Crystals of space group Cmcm: Fermi velocity and density of states near the Fermi level

Here you will find calculated values of the Fermi velocity and density of states near the Fermi level for 16 crystals of space group Cmcm. The calculations were done with PBE in GPAW 26.7.0. All crystal structures in this set come from an earlier relaxation with PBEsol. The mean atomic mass needs no calculation. It is given by the formula of each crystal.

| crystal | mean Fermi velocity (×10⁵ m/s) | DOS within 0.2 eV of the Fermi level (states/eV per atom) | mean atomic mass (u) |
|---|---|---|---|
| TaB | 6.642 | 0.21 | 96 |
| NbB | 5.953 | 0.23 | 52 |
| ZrSi | 4.891 | 0.27 | 60 |
| NiB | 4.835 | 0.28 | 35 |
| VB | 3.986 | 0.29 | 31 |
| BaSi | 3.000 | 0.32 | 83 |
| BaGe | 3.344 | 0.32 | 105 |
| CoB | 3.206 | 0.35 | 35 |
| BaSn | 3.318 | 0.39 | 128 |
| BaPb | 3.799 | 0.42 | 172 |
| SrPb | 4.484 | 0.44 | 147 |
| MoB | 5.778 | 0.45 | 53 |
| ZrNi | 3.151 | 0.67 | 75 |
| ZrAl | 3.965 | 0.70 | 59 |
| FeB | 2.606 | 0.78 | 33 |
| CoRh | 2.128 | 1.44 | 81 |

As a general tendency, the Fermi velocity is lower where the density of states near the Fermi level is higher. ZrAl and BaSi go against this tendency. The density of states near the Fermi level of ZrAl (0.70 states/eV per atom) is higher than that of BaSi (0.32 states/eV per atom), yet its Fermi velocity (3.965 ×10⁵ m/s) is higher than the Fermi velocity of BaSi (3.000 ×10⁵ m/s).